**Density of states near the Fermi level, volume per atom and maximum atomic spin moment in a set of crystals of space group C2/m**

The table lists 9 crystals of space group C2/m with their density of states near the Fermi level, volume per atom and maximum atomic spin moment, calculated with PBE in the unnamed code.

\begin{tabular}{lrrr}
\hline
crystal & DOS within 0.2 eV of the Fermi level (states/eV per atom) & volume per atom (Å³) & max. spin moment of an atom (μB) \\
\hline
RbKDy2S4 & 1.2 & 27.09 & 4.814 \\
VCrPt4 & 0.9 & 14.61 & 1.676 \\
HfRuPb2O6 & 0.3 & 13.41 & 1.063 \\
Ni3Pt2 & 1.5 & 12.97 & 0.750 \\
Cr2FeAuO4 & 0.3 & 11.71 & 2.754 \\
Cr2AuRuO4 & 0.5 & 11.71 & 2.360 \\
FeNi6Os & 1.1 & 11.41 & 2.916 \\
Fe3Ni4 & 1.0 & 11.30 & 2.675 \\
Nb3Cr2N5 & 0.5 & 10.10 & 2.175 \\
\hline
\end{tabular}

The 3 crystals that contain oxygen have a mean density of states near the Fermi level of 0.4 states/eV per atom, the others one of 1.0 states/eV per atom. The density of states near the Fermi level and the volume per atom vary here without a clear connection.